For 12 point defects in crystals that contain gallium I calculated the maximum gap near the Fermi level and maximum atomic spin moment with LAK, running the calculations in VASP. The table lists the results. The structures used here had already been relaxed with r2SCAN.

```
crystal     crystal structure                                       defect  max. gap near the Fermi level (eV)  max. spin moment of an atom (μB)
GaAl3N4                    Cm                   Cd-doped, cell of 32 atoms                               3.374                              0.24
AlGaIn2O6               P-6m2                 In vacancy, cell of 29 atoms                               2.605                              0.36
Al3GaAs2P2                 Pm  As vacancy (next to 4 Al), cell of 31 atoms                               0.577                              0.07
GaAlN2                   P3m1                   Pb-doped, cell of 36 atoms                               1.644                              0.22
CrGaO3                    R3c                                       25% Ge                               2.576                              3.22
MnGa2Se4                  I-4                                       25% Ge                               0.323                              4.34
Ga2O3                    Ia-3   Ga vacancy (site 2 of 2), cell of 39 atoms                               3.281                              0.30
Al2GaInN4                 I-4                   Hg-doped, cell of 32 atoms                               1.405                              0.17
Al3Ga2InN6                 Cm   Ga vacancy (site 1 of 2), cell of 23 atoms                               1.133                              0.55
Al6GaP7                    Cm    P vacancy (site 6 of 7), cell of 41 atoms                               1.406                              0.26
Al3GaO6                    R3                 Ga vacancy, cell of 39 atoms                               5.098                              0.58
AlGa2AsP2                P3m1                 As vacancy, cell of 23 atoms                               0.669                              0.16
```

The maximum gap near the Fermi level ranges from 0.323 eV for MnGa2Se4 with 25% Ge up to 5.098 eV for the Ga vacancy in Al3GaO6. Knowing the maximum atomic spin moment of a crystal in this table tells little about its maximum gap near the Fermi level. I split the table into the 4 crystals that contain oxygen and the others. The mean maximum gap near the Fermi level is 3.390 eV for the first group and 1.316 eV for the second.